### Electron affinity, minimum direct gap and ionisation energy, calculated for films that contain mercury

We calculated electron affinity, minimum direct gap and ionisation energy for 6 films that contain mercury with PBE+D3(BJ), running Quantum ESPRESSO 7.5. The values follow. The structures used here had been relaxed with PBEsol.

| crystal | crystal structure | film | electron affinity (eV) | minimum direct gap (eV) | ionisation energy (eV) |
|---|---|---|---|---|---|
| ZnCdHgTe3(11-20) | P3m1 | 9.0 Å | 3.9 | 1.200 | 5.070 |
| Cd2HgSeS2(11-20) | P3m1 | 4.2 Å | 3.9 | 1.713 | 5.656 |
| Be2CdHgS4(11-20) | P3m1 | 9.3 Å | 4.0 | 1.625 | 5.597 |
| CdHg4Te4Se(11-20) | R3m | 9.1 Å | 4.2 | 0.725 | 4.974 |
| Cd2HgSe2S(100) | Imm2 | 6.4 Å | 4.3 | 1.169 | 5.505 |
| HgTe(10-10) | wurtzite | 16.0 Å | 4.6 | 0.204 | 4.796 |

As a rule, though not in every case, the crystals with a larger minimum direct gap have a smaller electron affinity. An exception is Be2CdHgS4(11-20). Its minimum direct gap, 1.625 eV, is larger than that of ZnCdHgTe3(11-20), 1.200 eV, but its electron affinity, 4.0 eV, is larger than the 3.9 eV of ZnCdHgTe3(11-20).